Crystals of space group Pmmm and their calculated volume per atom and density of states near the Fermi level

The following data cover 15 crystals of space group Pmmm. For each crystal they give the volume per atom and density of states near the Fermi level, calculated with PBEsol in VASP 6.6.1.

| crystal | volume per atom (Å³) | DOS within 0.2 eV of the Fermi level (states/eV per atom) |
|---|---|---|
| Ta2AlCo | 14.919 | 0.9 |
| Al3Ag | 16.336 | 0.3 |
| Lu2CoIrC2 | 14.470 | 0.5 |
| Pd2Pt2SiGe | 15.752 | 0.3 |
| FePdPt2 | 14.141 | 1.0 |
| HfTi2NbSi4 | 15.197 | 0.6 |
| ScCoH2 | 9.002 | 0.6 |
| Zn4AuPd2Pt | 14.170 | 0.3 |
| NiCuPdSn | 13.977 | 0.4 |
| Mn2Ni4PdPt | 12.048 | 1.0 |
| Fe3Pd4Pt | 13.665 | 0.8 |
| LiYAuP2 | 16.665 | 0.4 |
| MgHfB4 | 9.597 | 0.2 |
| Fe2CoNi3Pt2 | 11.935 | 0.7 |
| Zr2TiNbN4 | 10.909 | 0.4 |

The volume per atom varies without a clear dependence on the density of states near the Fermi level. The volume per atom ranges from 9.002 Å³ for ScCoH2 to 16.665 Å³ for LiYAuP2.

The calculations do not establish that all of these crystals can be made. Several exist only as theoretical structures.